Computed interlayer binding energy and layer spacing of sheets that contain sulfur

We calculated the interlayer binding energy and layer spacing of 7 sheets that contain sulfur with SevenNet-l3i5+D3(BJ) in SevenNet. The table gives the values.

\begin{tabular}{lrrr}
\hline
crystal & form & binding energy of the two layers (J/m²) & layer spacing (Å) \\
\hline
GeSeS & turned 180°, Se over S & 0.225 & 6.41 \\
SnS2 & parallel, S over Sn & 0.316 & 5.91 \\
Al2SeS & parallel, Se over Al & 0.212 & 8.01 \\
WS2 & turned 180°, S over W & 0.531 & 6.00 \\
InS & parallel, S over In & 0.252 & 8.16 \\
Ga2SeS & turned 180°, Se over S & 0.210 & 8.29 \\
MoSeS & turned 180°, S over Se & 0.403 & 6.56 \\
\hline
\end{tabular}

Of the crystals in the table, Ga2SeS had the largest layer spacing, at 8.29 Å, and SnS2 the smallest layer spacing, at 5.91 Å. Across the table, the layer spacing was generally smaller for crystals whose interlayer binding energy was higher. WS2 did not follow this tendency. Its interlayer binding energy was higher than that of SnS2 (0.531 J/m² against 0.316 J/m²), yet its layer spacing was larger, at 6.00 Å against 5.91 Å.